Table of defect formation energy, maximum gap near the Fermi level and maximum atomic spin moment for point defects in crystals that contain aluminium

Below are 8 point defects in crystals that contain aluminium. Their defect formation energy, maximum gap near the Fermi level and maximum atomic spin moment come from calculations with PBEsol in VASP.

```
crystal    crystal structure                                                                defect  defect formation energy (eV)  max. gap near the Fermi level (eV)  max. spin moment of an atom (μB)
AlGa2InO6                 Cm                            Ga vacancy (6-fold site), cell of 29 atoms                          9.03                               1.577                              0.52
Al2AsP                 P-4m2                                          As vacancy, cell of 31 atoms                          3.65                               0.289                              0.03
AlGaO3                   R3m                            Al vacancy (6-fold site), cell of 39 atoms                         11.12                               2.315                              0.38
Y3Al2InN6               P31m                                      N interstitial, cell of 37 atoms                          1.32                               0.563                              0.31
AlN                rock salt  N vacancy, +0.8% biaxial strain in the (111) plane, cell of 31 atoms                          6.46                               3.072                              0.03
Al4GaN5                  R3m                                          Ga vacancy, cell of 39 atoms                          7.53                               1.456                              0.41
Al2CdS4                  I-4                            Al vacancy (site 2 of 2), cell of 34 atoms                          6.72                               2.283                              0.35
AlGaTe2                    –             Ga-on-Te antisite (next to 3 Ga), sheet, cell of 36 atoms                          2.10                               0.771                              0.14
```

- In the table, the defect formation energy ranges from 1.32 eV for the N interstitial in Y3Al2InN6 to 11.12 eV for the Al vacancy in AlGaO3. So the Al vacancy in AlGaO3 has the highest defect formation energy and the N interstitial in Y3Al2InN6 the lowest defect formation energy.
- There is a trend in the table. Crystals with a higher defect formation energy tend to have a larger maximum atomic spin moment.
- An exception is the N vacancy in AlN. Its defect formation energy is higher than that of the N interstitial in Y3Al2InN6, at 6.46 eV against 1.32 eV. Its maximum atomic spin moment is smaller, though, at 0.03 μB against 0.31 μB.

Each defect is neutral. Its energy is for atoms taken from or given to the pure elements.